### Computed band gaps for crystals that contain fluorine

Using SIESTA, the band gaps were calculated at the PW91 level for 7 crystals that contain fluorine, and the values are summarised in the following table. The crystal structures used in these calculations had previously been relaxed with PBEsol. It should be borne in mind that the mean atomic mass is determined by the formula and not by the calculations. The band gaps obtained with PW91 generally underestimate those found by experiment. The calculations say nothing about the synthesisability of these crystals, some of which have been proposed only on paper.

| crystal | structure | band gap (eV) | mean atomic mass (u) |
|---|---|---|---|
| BiF3 | Pnma | 5.05 | 66.49 |
| WMoN3F3 | Cm | 0.00 | 47.35 |
| SrCa2F6 | P-3m1 | 7.21 | 31.31 |
| KNaFeF4 | I4mm | 0.48 | 27.70 |
| KNaMnF4 | I4mm | 1.96 | 27.57 |
| NaMnF4 | Cmmm | 0.15 | 25.65 |
| Na3ScF6 | P2_1/c | 7.09 | 22.79 |

We find no evident correlation between the band gap and the mean atomic mass across these crystals. SrCa2F6 shows the largest band gap (7.21 eV) and WMoN3F3 the smallest (0.00 eV).